Data on crystals that contain cadmium: elastic constant C12, Poisson's ratio, effective hole mass and minimum direct gap

Calculations with LDA in Quantum ESPRESSO gave the elastic constant C12, Poisson's ratio, effective hole mass and minimum direct gap listed here for 6 crystals that contain cadmium.

```
crystal     structure  C12 (GPa)  Poisson's ratio  hole mass (mₑ)  minimum direct gap (eV)
CdF2         fluorite         89           0.3708           2.804                    3.302
Be3CdSe3S         R3m         49           0.2885           0.468                    2.477
CdPb2S3         P-3m1         56           0.3283           0.429                    0.578
ZnCd2HgS4       P-4m2         44           0.3689           0.197                    0.570
MgCd2Te2Se       P3m1         37           0.3535           0.194                    0.763
BeCd2Te2Se       P3m1         42           0.3744           0.173                    0.503
```

Across the table, the elastic constant C12 tends to be higher in crystals whose effective hole mass is larger. The tendency does not hold for Be3CdSe3S and CdPb2S3. Although the effective hole mass of Be3CdSe3S, 0.468 mₑ, is larger than that of CdPb2S3, 0.429 mₑ, its elastic constant C12 of 49 GPa is lower than the 56 GPa of CdPb2S3. Of the crystals, 3 contain selenium. Their mean elastic constant C12 is 43 GPa, compared with 63 GPa for the remainder.